Below are 9 crystals that contain sulfur. Their band gaps come from PBE+D3(BJ) calculations run in GPAW. Before these calculations, the structures had been relaxed with PBE. The mean atomic mass is read off the formula, so it does not depend on the calculations.

| crystal | structure | band gap (eV) | mean atomic mass (u) |
|---|---|---|---|
| AlGaCdS4 | P2 | 2.39 | 48.2 |
| Zn7HgS8 | Pm | 1.40 | 57.2 |
| ZnCd3Se2S2 | Fmm2 | 0.82 | 78.1 |
| CuSbS2 | Pnma | 0.71 | 62.4 |
| Cd6TeSe2S3 | P31m | 0.50 | 88.0 |
| Zn2Hg2SeS3 | Pmm2 | 0.28 | 88.4 |
| CuPb4Se4S4 | R3m | 0.00 | 102.8 |
| Cd2Hg2SeS3 | Pmm2 | 0.00 | 100.1 |
| Sn2TeS3 | Ima2 | 0.00 | 76.9 |

Sorting by mean atomic mass roughly sorts by band gap as well, but in the opposite direction. One case against the tendency: Cd6TeSe2S3 has a mean atomic mass of 88.0 u and Sn2TeS3 one of 76.9 u, but the band gap of Cd6TeSe2S3 (0.50 eV) is larger than that of Sn2TeS3 (0.00 eV). The 5 crystals that contain selenium have a mean band gap of 0.32 eV, the others one of 1.12 eV. Compared with measurement, band gaps from PBE+D3(BJ) are usually too small.